## Crystals of space group R32, effective electron mass, mean nearest-neighbour distance and band gap

Table of effective electron mass, mean nearest-neighbour distance and band gap, calculated with r2SCAN in VASP, covering 10 crystals of space group R32. The mean atomic mass is not a calculated result but follows from the formula. Caution: some of these crystals exist only on paper, and the calculations cannot tell which of them can be made.

| crystal | electron mass (mₑ) | mean atomic mass (u) | mean nearest-neighbour distance (Å) | band gap (eV) |
|---|---|---|---|---|
| CaAl2SnO6 | 0.347 | 31 | 1.9357 | 1.660 |
| ZnSnO3 | 0.218 | 46 | 2.0313 | 1.826 |
| MgAl2SnO6 | 0.362 | 29 | 1.9069 | 2.291 |
| CdSiO3 | 0.289 | 38 | 1.8924 | 2.358 |
| BaHfAl2O6 | 0.600 | 47 | 1.9909 | 3.758 |
| SrZrAl2O6 | 1.418 | 33 | 1.9579 | 3.953 |
| ZnSiO3 | 0.336 | 28 | 1.8328 | 4.011 |
| SrSc2B2O7 | 0.621 | 26 | 1.6053 | 4.919 |
| YScO3 | 2.420 | 36 | 2.1560 | 4.938 |
| KBe2BH2O3 | 0.734 | 13 | 1.5515 | 5.262 |

Of all entries, KBe2BH2O3 shows the largest band gap (5.262 eV) and CaAl2SnO6 the smallest (1.660 eV). Most crystals with a larger band gap have a larger effective electron mass too, but the trend is not strict. Compare CdSiO3 with CaAl2SnO6: CdSiO3 has the larger band gap (2.358 eV against 1.660 eV) but the smaller effective electron mass (0.289 mₑ against 0.347 mₑ).